The Young's modulus and entropy at 298 K of 11 crystals that contain palladium were computed with PBEsol. VASP 6.6.1 was used for all runs, and the table shows the results.

```
crystal    structure  Young's modulus (GPa)  entropy at 298 K (J/(K·mol of atoms))
HfPdSi          Pnma                  258.8                                  29.77
BePd       CsCl type                  191.4                                  24.03
Pd3PtAs8         R-3                  173.2                                  30.47
CuPd3     Cu3Au type                  166.4                                  34.44
Pd6SnPb        Fm-3m                  162.9                                  39.46
HfAlPd2     P6_3/mmc                  161.1                                  34.23
LiPd2Si      Heusler                  127.8                                  28.66
HfInPd2      Heusler                  112.6                                  43.71
LuPd       CsCl type                  111.4                                  47.38
LiPd2Sn      Heusler                   68.4                                  35.14
SrPd            Cmcm                   53.6                                  45.67
```

The highest Young's modulus belongs to HfPdSi, at 258.8 GPa. The lowest belongs to SrPd, at 53.6 GPa. In general, a higher Young's modulus goes with a lower entropy at 298 K. CuPd3 and LiPd2Si break the tendency. With 166.4 GPa, CuPd3 has a higher Young's modulus than LiPd2Si, which has 127.8 GPa. Yet the entropy at 298 K of CuPd3, 34.44 J/(K·mol of atoms), is higher than that of LiPd2Si, 28.66 J/(K·mol of atoms). HfInPd2 and LiPd2Sn form one more exception. The Young's modulus is higher for HfInPd2 (112.6 GPa) than for LiPd2Sn (68.4 GPa). The entropy at 298 K, however, is higher for HfInPd2. It is 43.71 J/(K·mol of atoms), compared with 35.14 J/(K·mol of atoms) for LiPd2Sn.